# Results for crystals that contain tantalum: formation energy and volume per atom

We calculate formation energy and volume per atom for 7 crystals that contain tantalum with PET-OMat-S, running UPET, and list the results below. The mean atomic mass follows from the formula of each crystal and is no output of the calculations.

```
crystal     structure  mean atomic mass (u)  formation energy (eV/atom)  volume per atom (Å³)
Ta4CrW3N8        P3m1                    90                      −0.725                 10.46
TaWN2            Imm2                    98                      −0.733                 10.68
Ta3NbW2C6       P-62m                    90                      −0.221                 11.25
Zr2Ta3N5         R-3m                    80                      −1.277                 11.31
Ta4NbMo3C6         Pm                    84                      −0.406                 12.04
Ti2TaVSi4        Pmmm                    55                      −0.398                 14.58
TaSiGe2          P3m1                    89                       0.573                 22.81
```

The table shows the mean atomic mass mostly running against the volume per atom: larger volume per atom, lower mean atomic mass. Not every pair follows the pattern. For TaSiGe2 and Zr2Ta3N5, the volumes per atom are 22.81 Å³ and 11.31 Å³, so TaSiGe2 has the larger volume per atom, yet the mean atomic masses are 89 u and 80 u, and the mean atomic mass of TaSiGe2 is the higher one.